## The density of states near the Fermi level and Fermi velocity of crystals of three elements from calculation

This table holds calculated density of states near the Fermi level and Fermi velocity for 12 crystals of three elements. The calculations used WC and were run in GPAW. Before these calculations, I relaxed the crystal structures with PBEsol. The mean atomic mass in the table is not a result of the calculations. It follows from the formula of each crystal.

| crystal | structure | DOS within 0.2 eV of the Fermi level (states/eV per atom) | mean Fermi velocity (×10⁵ m/s) | mean atomic mass (u) |
|---|---|---|---|---|
| TaRhIr2 | P4/mmm | 0.40 | 6.0 | 167.07 |
| TaNbW2 | P4mm | 0.60 | 7.2 | 160.38 |
| InAgAu2 | F-43m | 0.27 | 13.2 | 154.16 |
| PdPtTe2 | P-3m1 | 0.51 | 5.8 | 139.18 |
| Zn2AgAu | Heusler | 0.23 | 14.5 | 108.90 |
| CdSnSe2 | P4/mmm | 0.20 | 7.3 | 97.27 |
| FeCo2Pt | P4/mmm | 1.03 | 3.2 | 92.20 |
| FeNi2Pt | Pmmm | 1.06 | 2.7 | 92.08 |
| GaCuRu | I4mm | 0.96 | 3.0 | 78.11 |
| TaNiSi2 | P4/mmm | 0.62 | 3.9 | 73.95 |
| TiTaC2 | R-3m | 0.29 | 6.7 | 63.21 |
| TiMoC | R3m | 0.75 | 2.6 | 51.94 |

Crystals with a higher Fermi velocity mostly have a lower density of states near the Fermi level. The tendency does not hold for TaNbW2 and TaRhIr2. With 7.2 ×10⁵ m/s against 6.0 ×10⁵ m/s, TaNbW2 has the higher Fermi velocity, but its density of states near the Fermi level, 0.60 states/eV per atom, is higher than that of TaRhIr2, 0.40 states/eV per atom. The highest density of states near the Fermi level in the table belongs to FeNi2Pt (1.06 states/eV per atom), the lowest to CdSnSe2 (0.20 states/eV per atom). The 3 crystals that contain platinum have a mean density of states near the Fermi level of 0.87 states/eV per atom, the others a mean of 0.48 states/eV per atom.